**Crystals of four elements: formation energy, volume per atom and density**

Here are 10 crystals of four elements. The columns show formation energy, volume per atom and density. These are calculated values. The method is SevenNet-l3i5, and the program is SevenNet. The atomic mass column needs no calculation. The formula fixes it.

```
crystal,formation energy (eV/atom),volume per atom (Å³),mean atomic mass (u),density (g/cm³)
CuPtTeS (I-4m2),0.026,18.664,104.6,9.30
Fe3CoNiPd (Amm2),-0.074,12.266,65.3,8.84
NaAgBi2O6 (R3),-0.880,15.182,64.5,7.05
La2LuYO6 (P3m1),-3.454,15.022,63.8,7.05
Ba3Ti2PbO9 (Amm2),-2.602,14.254,57.3,6.67
GaInSnO5 (P2/m),-1.686,13.368,47.9,5.95
Li2BiSbTe4 (Pmma),-0.409,29.994,106.9,5.92
SrSc2HfGe2 (I4mm),-0.465,23.602,83.5,5.88
Ti3NbAl2C2 (P3m1),-0.729,14.188,39.3,4.60
Mg5ZnSi2O10 (C2/m),-2.577,10.795,22.4,3.44
```

Among these crystals, Li2BiSbTe4 has the largest volume per atom. Mg5ZnSi2O10 has the smallest one. The volume per atom and the mean atomic mass tend to rise together. A larger volume per atom usually comes with a higher mean atomic mass. Some crystals may not follow.

Not every pair fits. Ba3Ti2PbO9 has the larger volume per atom, 14.254 Å³ compared with 12.266 Å³ for Fe3CoNiPd. Its mean atomic mass, 57.3 u, is lower than the 65.3 u of Fe3CoNiPd. Consider the crystals that contain oxygen. There are 5 of them. On average their volume per atom is 13.724 Å³, against 19.743 Å³ for the others.